Crystals that contain zinc: effective electron mass and band gap

Listed below are the effective electron mass and band gap of 6 crystals that contain zinc, as calculated with PBE+U in Quantum ESPRESSO. These calculations start from structures that had already been relaxed with PBEsol. The column for mean atomic mass comes straight from the formula of each crystal, not from the calculations.

```
crystal	mean atomic mass (u)	electron mass (mₑ)	band gap (eV)
HfZnO3 (R3c)	58.37	0.401	3.9
ScZnAlO4 (R3m)	28.76	0.414	3.6
MgZnSn2O6 (R3)	42.31	0.246	2.2
MgZn2O3 (I-4m2)	33.84	0.248	1.9
MgZn2Se3 (I-4m2)	65.33	0.134	1.8
InGaZnO4 (R3m)	44.85	0.205	1.7
```

On the whole, band gap follows effective electron mass: where the effective electron mass is larger, the band gap tends to be larger. Not every pair follows this. ScZnAlO4 has a larger effective electron mass than HfZnO3, 0.414 mₑ against 0.401 mₑ, yet its band gap is smaller: 3.6 eV against 3.9 eV. For the crystals that contain magnesium, 3 in number, the mean band gap is 2.0 eV. The rest come to 3.1 eV.